The table lists 15 crystals of space group P4/mmm together with their density, volume per atom, Young's modulus and Debye temperature. All values were calculated with PET-OMAD-S in UPET.

<table>
<tr><th>crystal</th><th>density (g/cm³)</th><th>volume per atom (Å³)</th><th>Young's modulus (GPa)</th><th>elastic Debye temperature (K)</th></tr>
<tr><td>CsPbI2Cl</td><td>4.8</td><td>43.976</td><td>17.68</td><td>111.6</td></tr>
<tr><td>Ca6BiPCl6</td><td>3.0</td><td>27.642</td><td>59.69</td><td>311.0</td></tr>
<tr><td>LaSn2Pb</td><td>8.8</td><td>27.594</td><td>41.28</td><td>145.4</td></tr>
<tr><td>Sn2AsP</td><td>6.4</td><td>22.140</td><td>93.70</td><td>281.0</td></tr>
<tr><td>Ag2BrCl</td><td>6.4</td><td>21.562</td><td>25.35</td><td>143.7</td></tr>
<tr><td>ZrTi</td><td>6.0</td><td>19.313</td><td>52.64</td><td>222.7</td></tr>
<tr><td>TaNbMo2</td><td>11.9</td><td>16.298</td><td>151.36</td><td>285.1</td></tr>
<tr><td>Ta3Al5</td><td>8.8</td><td>16.016</td><td>189.12</td><td>382.5</td></tr>
<tr><td>Pt8Si3Ge</td><td>15.3</td><td>15.552</td><td>147.38</td><td>251.5</td></tr>
<tr><td>TaNb2Ru3</td><td>12.0</td><td>15.494</td><td>168.01</td><td>303.9</td></tr>
<tr><td>ZnAlRh2</td><td>9.5</td><td>13.079</td><td>248.30</td><td>450.2</td></tr>
<tr><td>TaCo2Ir</td><td>16.1</td><td>12.677</td><td>402.37</td><td>447.0</td></tr>
<tr><td>ZrNbCN</td><td>7.6</td><td>11.495</td><td>376.17</td><td>651.0</td></tr>
<tr><td>Be2PtRu</td><td>12.1</td><td>10.799</td><td>256.17</td><td>429.4</td></tr>
<tr><td>TaNbCN</td><td>11.6</td><td>10.715</td><td>397.68</td><td>549.2</td></tr>
</table>

Next we compare the Debye temperature with the Young's modulus. Crystals with a higher Debye temperature mostly have a higher Young's modulus as well. Ca6BiPCl6 and TaNbMo2 run against this tendency. Although Ca6BiPCl6 has the higher Debye temperature (311.0 K, compared with 285.1 K for TaNbMo2), its Young's modulus of 59.69 GPa is lower than the 151.36 GPa of TaNbMo2.

The Debye temperature ranges from 111.6 K for CsPbI2Cl to 651.0 K for ZrNbCN. So ZrNbCN has the highest value, and CsPbI2Cl has the lowest. Some crystals here contain chlorine, namely 3 of them. Their Debye temperature averages 188.8 K. The rest average 366.6 K. Compare ZnAlRh2 and TaCo2Ir. Their Debye temperatures are nearly equal, 450.2 K and 447.0 K. Their Young's moduli differ clearly, 248.30 GPa against 402.37 GPa.